## Work function, density of states near the Fermi level and mean nearest-neighbour distance of sheets that contain tellurium

This table contains calculated values of the work function, density of states near the Fermi level and mean nearest-neighbour distance for 6 sheets that contain tellurium. The calculations were made with r2SCAN+D3(BJ) in the unnamed plane-wave code.

```
crystal             form  work function (eV)  DOS within 0.2 eV of the Fermi level (states/eV per atom)  mean nearest-neighbour distance (Å)
ZrHfTe2Se2  single layer                5.00                                                        0.1                                 2.74
Hf2Te3S         2 layers                4.83                                                        0.1                                 2.70
Zr2Te3Se        2 layers                5.06                                                        0.1                                 2.81
Zr2TiTe6    single layer                4.95                                                        0.3                                 2.84
CuTe            2 layers                4.66                                                        0.4                                 2.58
TiTe2       single layer                4.95                                                        0.4                                 2.77
```

The work function mostly increases along with the mean nearest-neighbour distance. This does not hold for Zr2TiTe6 and ZrHfTe2Se2. The mean nearest-neighbour distance of Zr2TiTe6 is larger, 2.84 Å against 2.74 Å, while its work function is smaller, 4.95 eV against 5.00 eV.